For 12 crystals with the half-Heusler structure that contain germanium, the mean nearest-neighbour distance and band gap were calculated with r2SCAN using GPAW, and the results are given below.

```
crystal,mean nearest-neighbour distance (Å),band gap (eV)
InAuGe,2.7856,0.00
LiAlGe,2.5925,0.30
TiPtGe,2.5748,1.09
CoSiGe,2.3635,0.00
ZrPtGe,2.6701,1.32
HfNiGe,2.5204,0.72
LiInGe,2.7343,0.00
AlCoGe,2.4144,0.00
HfPtGe,2.6572,1.26
ScInGe,2.8727,0.00
ScAuGe,2.7017,0.39
NaAlGe,2.7378,0.59
```

- At the upper end of the range of mean nearest-neighbour distance lies ScInGe with 2.8727 Å. At the lower end lies CoSiGe with 2.3635 Å.
- The mean nearest-neighbour distance and the band gap appear to be unrelated for the crystals listed here.
- No monotonic trend of the mean nearest-neighbour distance is found along the series TiPtGe 2.5748 Å, ZrPtGe 2.6701 Å, HfPtGe 2.6572 Å, although only a single element is replaced by the next one down its group.
- The mean nearest-neighbour distance of LiAlGe is 2.5925 Å and that of TiPtGe is 2.5748 Å, so the two are close in this respect. Their band gap, however, is 0.30 eV and 1.09 eV respectively.